## Calculated isotopically pure lattice thermal conductivity at 300 K, elastic constant C44 and bulk modulus of crystals of space group R3m

Here are 9 crystals of space group R3m with their isotopically pure lattice thermal conductivity at 300 K, elastic constant C44 and bulk modulus. Every value comes from a PBEsol calculation run in the unnamed code.

```
crystal	lattice thermal conductivity at 300 K, single isotopes (W/(m K))	C44 (GPa)	bulk modulus (GPa)
Cd4HgTe3Se2	1.9	12.2	44.6
In7Sb6As	8.3	18.7	44.2
Ga3In2Sb5	8.9	22.6	47.1
In4SbAs2P	10.1	22.0	53.5
AlIn4As5	15.5	24.9	58.1
Al3In2As2P3	18.7	31.8	72.3
AlGa4As2P3	28.0	41.9	78.8
Ga2In5N7	48.0	49.8	144.8
B7Sb2As2P3	173.1	107.4	136.9
```

Ga2In5N7 has the highest bulk modulus in the table, at 144.8 GPa, and In7Sb6As the lowest, at 44.2 GPa. Crystals with a higher isotopically pure lattice thermal conductivity at 300 K tend to have a higher bulk modulus as well, though not in every case. Compare In7Sb6As with Cd4HgTe3Se2. In7Sb6As has a higher isotopically pure lattice thermal conductivity at 300 K, 8.3 W/(m K) against 1.9 W/(m K), and still its bulk modulus, at 44.2 GPa, is lower than that of Cd4HgTe3Se2, at 44.6 GPa.